## A table of computed density and mean nearest-neighbour distance for crystals that contain tellurium

We calculated the density and mean nearest-neighbour distance of 16 crystals that contain tellurium with PET-MAD-S 1.6+D3(BJ). The runs were done in UPET. The table below collects the results. Unlike the other columns, the mean atomic mass comes from the formula.

| crystal | density (g/cm³) | mean nearest-neighbour distance (Å) | mean atomic mass (u) |
|---|---|---|---|
| Hg2TeSe (P-4m2) | 7.880 | 2.723 | 152 |
| BiTeI (P6_3mc) | 6.787 | 3.115 | 154 |
| Bi2Sb2Te2Se3S (Pm) | 6.738 | 2.846 | 119 |
| ScBiTe3 (R3m) | 6.628 | 2.954 | 127 |
| CdTe (P3_121) | 6.489 | 2.850 | 120 |
| CdAg2GeTe4 (Fmm2) | 5.965 | 2.680 | 114 |
| GaTe (P6_3mc) | 5.418 | 2.545 | 99 |
| Zn3TeSeS (Cm) | 5.237 | 2.401 | 72 |
| Sb8Te3Se2S7 (Pm) | 5.220 | 2.583 | 87 |
| Zn2TeS (P-4m2) | 5.149 | 2.431 | 73 |
| Mg5Hg2Te6Se (Imm2) | 4.999 | 2.727 | 98 |
| Mg2Zn2CdTe5 (Imm2) | 4.950 | 2.711 | 93 |
| MgTe (NiAs type) | 4.907 | 2.951 | 76 |
| Zn4TeS3 (P-43m) | 4.723 | 2.381 | 61 |
| Te2C (Pnma) | 4.420 | 1.911 | 89 |
| Mg5Te4S (I-4m2) | 3.602 | 2.689 | 66 |

We observe a positive trend between the density and the mean atomic mass. Exceptions may occur. Compare Zn3TeSeS with Mg2Zn2CdTe5. The density is higher for Zn3TeSeS (5.237 g/cm³ against 4.950 g/cm³). The mean atomic mass is lower for Zn3TeSeS (72 u against 93 u). Of Mg2Zn2CdTe5 and Zn3TeSeS, Mg2Zn2CdTe5 has the heavier atoms, yet it is the less dense of the two. Its atoms take up more room, with a volume per atom of 31.19 Å³ against 22.98 Å³. Density is the mean atomic mass divided by the volume per atom. The larger volume per atom of Mg2Zn2CdTe5 therefore accounts for the difference. Hg2TeSe has the highest density in the table, at 7.880 g/cm³. Mg5Te4S has the lowest, at 3.602 g/cm³.